### Films that contain cadmium: surface energy and mean nearest-neighbour distance

Calculated values (PET-MAD-S 1.6, UPET) of the surface energy and mean nearest-neighbour distance are tabulated for 8 films that contain cadmium.

```
crystal            crystal structure   film  surface energy (J/m²)  mean nearest-neighbour distance (Å)
Zn2Cd2HgS5(11-20)                R3m  6.0 Å                  0.404                               2.3814
Zn2Cd3TeSe4(010)                  Cm  6.5 Å                  0.392                               2.5125
CdSnAs2(11-20)                  R-3m  4.0 Å                  0.296                               2.5242
MgCdSe2(11-20)                   R3m  6.5 Å                  0.488                               2.5454
Cd3TeSe2(10-10)               P6_3mc  3.8 Å                  0.255                               2.6118
Cd5Te2Se2S(11-20)                R3m  8.9 Å                  0.285                               2.6272
ZnCd2Te3(100)                  I-4m2  4.6 Å                  0.250                               2.6759
Cd3Hg2Te5(100)                 I-4m2  4.6 Å                  0.204                               2.7637
```

A tendency is seen for the mean nearest-neighbour distance to be smaller in crystals whose surface energy is higher. MgCdSe2(11-20) and Zn2Cd3TeSe4(010) run against this. MgCdSe2(11-20) has the higher surface energy (0.488 J/m² against 0.392 J/m²), but its mean nearest-neighbour distance, 2.5454 Å, is larger than the 2.5125 Å of Zn2Cd3TeSe4(010).